### Crystals of space group R-3m: densities of states near the Fermi level

The densities of states near the Fermi level listed here for 10 crystals of space group R-3m are calculated values (LDA, FLEUR MaX-R8.1). Relaxation of the structures had been done earlier, with r2SCAN. The mean atomic mass follows directly from each formula and is not an output of the calculations.

```
crystal    DOS within 0.2 eV of the Fermi level (states/eV per atom)  mean atomic mass (u)
Sb                                                             0.068                 121.8
NiRuGe4                                                        0.504                  75.0
CaSi2                                                          0.176                  32.1
Hf2CN                                                          0.228                  95.7
Au3Pt2                                                         0.467                 196.2
Ta2Nb3N5                                                       0.458                  71.1
Ag3Au2                                                         0.272                 143.5
TaNbC2                                                         0.363                  74.5
Pd5Pt3                                                         2.071                 139.7
Ta2Nb3As5                                                      0.804                 101.5
```

No crystal in the table exceeds Pd5Pt3 in density of states near the Fermi level (2.071 states/eV per atom), and none falls below Sb (0.068 states/eV per atom). No pattern connecting density of states near the Fermi level and mean atomic mass emerges from this table.